Sheets that contain bromine: calculated electron affinity, minimum direct gap and ionisation energy

Calculations with HSE06 in VASP supply the electron affinity, minimum direct gap and ionisation energy of 13 sheets that contain bromine, and the table collects the results. Before these calculations, the crystal structures had been relaxed with a different method, namely PBE.

| crystal | electron affinity (eV) | minimum direct gap (eV) | ionisation energy (eV) |
|---|---|---|---|
| MgCdBr4 | 3.46 | 4.7 | 8.07 |
| BiBr3 | 4.14 | 3.9 | 7.96 |
| HgSnBr6 | 5.02 | 2.9 | 7.91 |
| CdHgBr4 | 4.65 | 3.2 | 7.90 |
| CuAuBr2O4 | 5.87 | 1.6 | 7.44 |
| ZrBrN | 4.27 | 2.9 | 7.16 |
| TiBrN | 5.43 | 1.6 | 6.98 |
| Mg2SnBr6 | 3.19 | 4.0 | 6.98 |
| HfBrN | 3.70 | 3.2 | 6.89 |
| GaCuBr4 | 4.58 | 1.8 | 6.32 |
| GaAuBr4 | 4.53 | 1.8 | 6.29 |
| AuBr | 3.03 | 3.2 | 6.22 |
| TlBr | 2.17 | 3.8 | 5.97 |

The table suggests that the minimum direct gap runs against the electron affinity, so that a larger electron affinity generally goes along with a smaller minimum direct gap. MgCdBr4 and TlBr run against this tendency. MgCdBr4 has the larger electron affinity (3.46 eV against 2.17 eV), while its minimum direct gap of 4.7 eV is larger than the 3.8 eV of TlBr. Grouping the table in two, the 3 crystals that contain gold reach a mean minimum direct gap of 2.2 eV, and the other crystals one of 3.2 eV.